## Crystals of space group P3m1 that contain selenium: density, minimum optical phonon frequency, maximum zone-centre phonon frequency without LO shift and formation energy

For 18 crystals of space group P3m1 that contain selenium we calculated the density, minimum optical phonon frequency, maximum zone-centre phonon frequency without LO shift and formation energy with PET-OMat-S, using UPET. The results are collected in the table below.

| crystal | density (g/cm³) | min. optical phonon at Γ (cm⁻¹) | max. phonon at Γ, no LO shift (cm⁻¹) | formation energy (eV/atom) |
|---|---|---|---|---|
| MgHg2Se2S | 7.58 | -71.7 | 218.0 | -0.4054 |
| Pd2Pt2Te2SeS | 9.98 | -31.6 | 170.7 | -0.2043 |
| Cu6SeS5 | 4.89 | -28.6 | 426.5 | -0.1839 |
| ZnSn2Te2Se | 5.91 | 11.6 | 155.0 | -0.2983 |
| Hg8SeS7 | 7.21 | 14.8 | 265.4 | -0.1292 |
| Cd5HgSe6 | 5.69 | 19.8 | 182.6 | -0.5515 |
| Cu6Te2SeS3 | 5.52 | 23.7 | 327.2 | -0.1163 |
| Zn8Te3SeS4 | 4.81 | 33.4 | 290.2 | -0.6118 |
| HgSn2Te2Se | 7.16 | 35.3 | 120.3 | -0.2280 |
| Pb2SeS | 6.19 | 36.8 | 150.8 | -0.4768 |
| ZnHgSeS | 6.20 | 37.0 | 277.8 | -0.4304 |
| CsNaNbSe2 | 4.57 | 45.4 | 238.2 | -0.5859 |
| Zn2BeSe2S | 4.46 | 50.6 | 520.0 | -0.7172 |
| RbNaNbSe2 | 4.17 | 51.6 | 242.3 | -0.6102 |
| MnZnTeSe | 6.13 | 52.8 | 168.3 | -0.2465 |
| Zn2SeS | 4.58 | 62.3 | 282.3 | -0.7525 |
| Ca3SiSe | 2.60 | 71.5 | 325.1 | -0.8141 |
| KNaNbSe2 | 3.80 | 71.9 | 249.6 | -0.6472 |

In general, the minimum optical phonon frequency tends to be lower where the density is higher. HgSn2Te2Se and Cu6SeS5 depart from this pattern: with 7.16 g/cm³ against 4.89 g/cm³, HgSn2Te2Se has the higher density, yet its minimum optical phonon frequency of 35.3 cm⁻¹ is higher than the -28.6 cm⁻¹ found for Cu6SeS5. In the series KNaNbSe2 71.9 cm⁻¹, RbNaNbSe2 51.6 cm⁻¹, CsNaNbSe2 45.4 cm⁻¹, in which a single element is replaced by the next one down its group, the minimum optical phonon frequency decreases at each step. By convention, imaginary phonon frequencies are reported here as negative numbers, and their appearance signals that the structure is not stable in this form. Whether all of these crystals can be prepared is not something the present calculations can decide, and several exist only on paper.